Density of states near the Fermi level and defect formation energy of antimony vacancies in crystals that contain arsenic

This table lists 7 antimony vacancies in crystals that contain arsenic. For each one it gives the density of states near the Fermi level and defect formation energy. All values were calculated with r2SCAN in VASP 6.6.1.

```
crystal      crystal structure                                                defect  DOS within 0.4 eV of the Fermi level (states/eV per atom)  defect formation energy (eV)
Ga2SbAs                    R3m                          Sb vacancy, cell of 51 atoms                                                       0.09                         2.738
Ga4Sb2AsP                   Cm            Sb vacancy (site 2 of 2), cell of 31 atoms                                                       0.10                         2.444
Ga3InSb2As2               Pmm2  Sb vacancy (next to 2 Ga and 2 In), cell of 31 atoms                                                       0.12                         2.069
Ga4In2Sb5As                 Pm            Sb vacancy (site 2 of 5), cell of 23 atoms                                                       0.15                         2.970
SbAs                       R3m                          Sb vacancy, cell of 31 atoms                                                       0.27                         1.440
ZrHfSbAs                P6_3mc                          Sb vacancy, cell of 31 atoms                                                       0.39                         3.793
In7Sb2As5                 Immm                          Sb vacancy, cell of 27 atoms                                                       0.39                         0.098
```

For the defect formation energy, the two ends are the Sb vacancy in ZrHfSbAs at 3.793 eV and the Sb vacancy in In7Sb2As5 at 0.098 eV. What about the defect formation energy and the density of states near the Fermi level? In this table I don't see a clear link between them.

All defects here carry no charge. The energies assume atoms are exchanged with the pure elements.